# Point defects in crystals that contain carbon: substitution energy and distance to the site's neighbours

This table covers 12 point defects in crystals that contain carbon. For each, it gives the substitution energy and distance to the site's neighbours. We calculated them with PBE in the unnamed plane-wave code.

| crystal | crystal structure | defect | substitution energy (eV) | mean distance to neighbours (Å) |
|---|---|---|---|---|
| Zr4WC5 | R-3m | Ta-doped, cell of 40 atoms | 0.40 | 2.2644 |
| Si2GeC | P6_3mc | N-doped, cell of 32 atoms | 0.10 | 2.0744 |
| HfWCN | P3m1 | F-doped, cell of 36 atoms | −0.52 | 2.3557 |
| Si2SnC3 | Cm | P-doped, cell of 24 atoms | 1.87 | 1.8808 |
| KCaCO3F | P-6m2 | Rb-doped, cell of 28 atoms | 0.15 | 2.9225 |
| Zr8CN7 | C2/m | O-doped, cell of 32 atoms | −1.63 | 2.3727 |
| Si5C | C2/m | As-doped, cell of 36 atoms | −0.72 | 2.1460 |
| SiC | P6_3mc | Bi-doped, cell of 32 atoms | 6.49 | 2.1806 |
| SiGe6C | P3m1 | Ga-doped, cell of 32 atoms | 0.27 | 2.4047 |
| TaSiC2 | P3m1 | Al-doped, cell of 48 atoms | 0.52 | 2.0384 |
| LuNi2B2C | I4/mmm | Mn-doped, cell of 30 atoms | 0.12 | 2.0287 |
| WSiC2 | P6_3mc | Bi-doped, cell of 32 atoms | 3.74 | 2.2896 |

There is no clear trend between the distance to the site's neighbours and the substitution energy among these crystals. In this table, the distance to the site's neighbours of Rb-doped KCaCO3F is the largest, at 2.9225 Å. That of P-doped Si2SnC3 is the smallest, at 1.8808 Å.